The following table gathers calculated density, volume per atom and formation energy for 11 crystals of space group P-6m2. The calculations were performed in UPET at the PET-OMat-S level.

| crystal | density (g/cm³) | volume per atom (Å³) | formation energy (eV/atom) |
|---|---|---|---|
| Rb2HfCdS4 | 3.80 | 32.263 | -0.89 |
| FeCo9 | 9.03 | 10.786 | 0.02 |
| BaSrZr2Te6 | 5.66 | 34.440 | -1.10 |
| Ca3BiP | 3.25 | 36.801 | -0.78 |
| HfCo6Si2Ge4 | 8.79 | 12.775 | -0.40 |
| TiNb3N4 | 7.34 | 10.814 | -1.25 |
| Cd2BiCl | 5.70 | 34.175 | -0.36 |
| Cu3Mo | 9.11 | 13.064 | 0.20 |
| AlInAs2 | 4.73 | 25.588 | -0.07 |
| SrAlGe | 4.02 | 25.765 | -0.47 |
| Ta2AsP | 11.62 | 16.712 | -0.72 |

Taken as a whole, the table shows the volume per atom decreasing as the density increases, albeit not in every case. The tendency does not hold for Ta2AsP and TiNb3N4. Although the density of Ta2AsP is higher (11.62 g/cm³ as against 7.34 g/cm³), its volume per atom of 16.712 Å³ is larger than the 10.814 Å³ of TiNb3N4. Although its atoms occupy more room, Ta2AsP is denser than TiNb3N4. This follows entirely from the mean atomic mass, which is 116.95 u for Ta2AsP but only 47.83 u for TiNb3N4.

Whether each of these crystals can be prepared is not something these calculations can establish, and a number of them exist only in theory.